**Films that contain platinum and their calculated work function and mean nearest-neighbour distance**

The following table gives the calculated work function and mean nearest-neighbour distance for each of 12 films that contain platinum. All values were obtained with r2SCAN in the unnamed plane-wave code.

```
crystal,crystal structure,film,work function (eV),mean nearest-neighbour distance (Å)
Pt5Rh(110),P4/mmm,3.9 Å,5.73,2.67
NbPt8(001),I4/mmm,3.9 Å,5.59,2.63
Pt2Rh3Ir(100),–,"13 Å, Pt at the surface",5.53,2.66
Ni8PtSi2Ge(010),–,"10 Å, Pt at the surface",4.86,2.31
TiPtSi(010),Pnma,9.5 Å,4.71,2.46
Al5Cu5Ag3Pt2(100),–,"8 Å, Pt at the surface",4.50,2.52
Cu5Pt(010),C2/m,11.8 Å,4.49,2.53
PtSn4(001),Ccce,9.6 Å,4.49,2.69
TiPtGe(110),half-Heusler,6.3 Å,4.35,2.52
Al2Pt(311),antifluorite,3.6 Å,4.29,2.40
AuPtSn8(010),C222,5.9 Å,4.06,2.77
Pt2Sn3(0001),P6_3/mmc,6.5 Å,3.94,2.71
```

In this table, the work function and the mean nearest-neighbour distance show no clear relation to each other. The largest work function in the table belongs to Pt5Rh(110) (5.73 eV), the smallest to Pt2Sn3(0001) (3.94 eV). Averaged over the 3 crystals that contain tin, the work function is 4.16 eV. For the remaining crystals the mean is 4.89 eV.